Listed are 15 crystals that contain chromium with their net spin moments per atom, as calculated in VASP with HSE06. Before these calculations, the structures had been relaxed with PBE. The mean atomic mass was not calculated but followed from the formula.

```
crystal	structure	net moment per atom (μB)	mean atomic mass (u)
MnCrTe2	P4/mmm	2.25	91
Cr2CdSe4	spinel	0.86	76
ZnCr2Se4	spinel	0.86	69
MgCr4Se8	R3m	0.79	66
MgCr4S8	R3m	0.77	38
CrAuS2	R-3m	0.75	78
CrCuS2	R3m	0.75	45
Cr2TeO6	P4_2/mnm	0.67	36
TaCrO4	Cmmm	0.50	49
VCrO4	Imma	0.50	28
MnCrO4	Cmmm	0.17	28
CrRuO3	R3c	0.00	40
CrFeO3	R3c	0.00	31
LuCrO3	R-3c	0.00	55
LiCrO2	C2/m	0.00	23
```

A tendency showed between mean atomic mass and net spin moment per atom: the two mostly rose together. Against this tendency, LuCrO3 had a higher mean atomic mass than Cr2TeO6 (55 u and 36 u) but a smaller net spin moment per atom (0.00 μB and 0.67 μB).